## Outward shift of the neighbours, defect formation energy and maximum shift of a host atom of hafnium vacancies in crystals that contain carbon from calculation

The table below lists the outward shift of the neighbours, defect formation energy and maximum shift of a host atom of 10 hafnium vacancies in crystals that contain carbon, all of which were calculated with PET-OMAD-S in UPET 0.3.1.

```
crystal    crystal structure                                                               defect  mean outward shift of neighbours (Å)  defect formation energy (eV)  max. shift of a host atom (Å)
HfTaC2                P4/mmm                                         Hf vacancy, cell of 31 atoms                                   0.0                          6.84                          0.056
HfTa3C4                 R-3m                                         Hf vacancy, cell of 31 atoms                                   0.0                          6.36                          0.068
HfTa2NbC4               Cmmm                                         Hf vacancy, cell of 31 atoms                                   0.0                          5.89                          0.074
Hf2CN                   R-3m                           Hf vacancy (next to 6 C), cell of 31 atoms                                   0.1                          7.63                          0.076
Hf2TiC3                P-3m1                                         Hf vacancy, cell of 23 atoms                                   0.1                          9.39                          0.083
HfTiCN                P4/mmm  Hf vacancy, −1% biaxial strain in the (001) plane, cell of 31 atoms                                   0.0                          5.36                          0.087
HfTi3CN                 Amm2                                         Hf vacancy, cell of 23 atoms                                   0.1                          4.32                          0.098
HfTi2CN2                P3m1                                         Hf vacancy, cell of 23 atoms                                   0.1                          5.45                          0.100
Hf3C2N                I4/mmm                   Hf vacancy (next to 5 C and 1 N), cell of 29 atoms                                   0.1                          7.26                          0.106
Hf5C3N2                 R-3m                           Hf vacancy (next to 6 N), cell of 29 atoms                                   0.1                          3.51                          0.146
```

The calculated maximum shift of a host atom reaches its largest value for the Hf vacancy in Hf5C3N2, namely 0.146 Å, and its smallest for the Hf vacancy in HfTaC2, namely 0.056 Å. Crystals with a larger maximum shift of a host atom tend to have a larger outward shift of the neighbours as well, although the trend is not strict. Not all crystals follow the trend, as the Hf vacancy in HfTiCN and the Hf vacancy in Hf2CN show. The maximum shift of a host atom is larger for the Hf vacancy in HfTiCN (0.087 Å versus 0.076 Å), but the outward shift of the neighbours of the Hf vacancy in HfTiCN, 0.0 Å, is smaller than that of the Hf vacancy in Hf2CN, 0.1 Å. Averaged over the 3 crystals that contain tantalum, the maximum shift of a host atom comes to 0.066 Å, compared with 0.099 Å for the others.